Calculated with rSCAN in VASP 6.6.1, the density of states near the Fermi level and Fermi velocity of 13 crystals of four elements are collected in the table below. All calculations start from structures previously relaxed with r2SCAN. From the formula alone follows the mean atomic mass, which is therefore not a calculated quantity.

| crystal | DOS within 0.2 eV of the Fermi level (states/eV per atom) | mean atomic mass (u) | mean Fermi velocity (×10⁵ m/s) |
|---|---|---|---|
| TiCrSiC (R3m) | 0.9 | 34.99 | 2.36 |
| ZrMoCN (R3m) | 0.4 | 53.30 | 5.00 |
| SnGeSiC (Pmm2) | 0.2 | 57.86 | 8.79 |
| TiWSiC (R3m) | 0.7 | 67.95 | 3.90 |
| ZnCuTeS (R3m) | 0.4 | 72.15 | 4.79 |
| NbGeSnC (Pmm2) | 0.5 | 74.06 | 4.22 |
| TiFeNiPt (P4mm) | 0.8 | 89.37 | 3.28 |
| MnFeNiPt (P4mm) | 0.8 | 91.14 | 2.94 |
| FeCoNiPt (P4mm) | 0.6 | 92.14 | 3.97 |
| ZnPbSeS (P4/mmm) | 0.2 | 95.90 | 7.74 |
| GeSnPbC (Pmm2) | 0.2 | 102.64 | 6.84 |
| YNbCoAu (Amm2) | 0.5 | 109.43 | 3.79 |
| NiRuWMo (Pmm2) | 0.9 | 109.89 | 3.56 |

Where the density of states near the Fermi level is higher, the Fermi velocity is usually lower. Compare NiRuWMo and MnFeNiPt. Although the density of states near the Fermi level of NiRuWMo is higher (0.9 states/eV per atom against 0.8 states/eV per atom), its Fermi velocity (3.56 ×10⁵ m/s) is higher than the 2.94 ×10⁵ m/s of MnFeNiPt. Averaged over the 3 crystals that contain germanium, the Fermi velocity comes to 6.62 ×10⁵ m/s. For the others the mean is 4.13 ×10⁵ m/s.

Calculations of this kind do not show whether all of these crystals can be made, and some exist only on paper.